# Calculated minimum optical phonon frequency, volume per atom and effective hole mass for crystals that contain sodium

We calculated the minimum optical phonon frequency, volume per atom and effective hole mass of 9 crystals that contain sodium with PBE. The runs were done in the unnamed plane-wave code. The table below collects the results.

| crystal | structure | min. optical phonon at Γ (cm⁻¹) | volume per atom (Å³) | hole mass (mₑ) |
|---|---|---|---|---|
| NaLiTa2O6 | R32 | -139.3 | 11.6 | 2.390 |
| NaZr2BiO6 | Amm2 | -29.7 | 14.7 | 1.889 |
| NaLuTi2O6 | Amm2 | -80.3 | 11.9 | 1.580 |
| NaLaZr2O6 | Cm | -60.1 | 14.3 | 1.512 |
| NaTaS3 | R3c | 56.6 | 21.7 | 0.929 |
| Na3PSe2S2 | Fmm2 | 64.2 | 23.7 | 0.818 |
| Na3NbSe4 | I-43m | 59.1 | 26.5 | 0.671 |
| NaLuSeS | I4_1md | 53.2 | 23.1 | 0.528 |
| NaSnP | P6_3mc | 32.5 | 26.2 | 0.447 |

Crystals with a larger volume per atom tend to have a smaller effective hole mass. The trend is not strict. Compare NaZr2BiO6 with NaLuTi2O6. The volume per atom is larger for NaZr2BiO6 (14.7 Å³ against 11.9 Å³). The effective hole mass is larger for NaZr2BiO6 (1.889 mₑ against 1.580 mₑ).

In the table, imaginary phonon frequencies are listed as negative values. Their presence shows that the structure is unstable as given.